## Calculated band gaps for crystals of space group R3m

What follows is a table of 16 crystals of space group R3m. The band gaps in it were calculated at the G0W0@PBEsol level with VASP 6.6.1. The crystal structures were relaxed beforehand with PBE, not with the method used for these values. Keep in mind that the mean atomic mass comes from the formula, not from the calculations.

| crystal | band gap (eV) | mean atomic mass (u) |
|---|---|---|
| Hf2NiPtSn2 | 0.9 | 141 |
| ScTaPd2Si2 | 0.9 | 82 |
| CsNbO3 | 5.0 | 55 |
| TiGe2SnO6 | 3.0 | 41 |
| Zr2NiPtSn2 | 0.9 | 112 |
| CsRbCl2O6 | 8.4 | 39 |
| BaTiO3 | 4.3 | 47 |
| GaAlAs2 | 1.4 | 62 |
| KBrO3 | 6.6 | 33 |
| Ti2NiPtSn2 | 0.8 | 98 |
| ScTaPd2Sn2 | 0.6 | 113 |
| GaInP2 | 1.2 | 62 |
| Zr2Co2SbAs | 1.3 | 83 |
| AlGaAsP | 1.9 | 51 |
| Si3Sn | 0.6 | 51 |
| Al4AsP3 | 2.0 | 34 |

There is a general tendency for the mean atomic mass to be lower when the band gap is larger, but it is a tendency, not a strict rule. For Zr2Co2SbAs and Si3Sn, the band gap is 1.3 eV and 0.6 eV, and the mean atomic mass is 83 u and 51 u. Here the crystal with the larger band gap has the higher mean atomic mass, against the tendency. Averaged over the 5 crystals that contain oxygen, the band gap comes to 5.5 eV, compared with 1.1 eV for the remaining ones.